Below are band gaps of 9 crystals that contain bromine, calculated with LDA using PySCF. The crystal structures used here were relaxed with r2SCAN+D3(BJ) first. Mean atomic masses are from the formulas, not from the runs.

| crystal | band gap (eV) | mean atomic mass (u) |
|---|---|---|
| W4As4IBr3 (Pm) | 0.0 | 117 |
| W4As4I3Br (Pm) | 0.0 | 125 |
| WAsBr (Pm) | 0.0 | 113 |
| PbBr4 (P-43m) | 0.4 | 105 |
| Ag2IBr (P6_3mc) | 0.9 | 106 |
| IrBr3 (C2/m) | 1.3 | 108 |
| SnBr4 (P2_1/c) | 2.3 | 88 |
| PBr3 (P6_3) | 3.1 | 68 |
| HfBr4 (P-43m) | 3.5 | 100 |

Mean band gap: 0.0 eV for the 3 crystals that contain tungsten, 1.9 eV for the others. Where the mean atomic mass is higher, the band gap is mostly smaller. IrBr3 and PbBr4 go against this: IrBr3 has the higher mean atomic mass (108 u vs 105 u), yet its band gap is larger (1.3 eV vs 0.4 eV).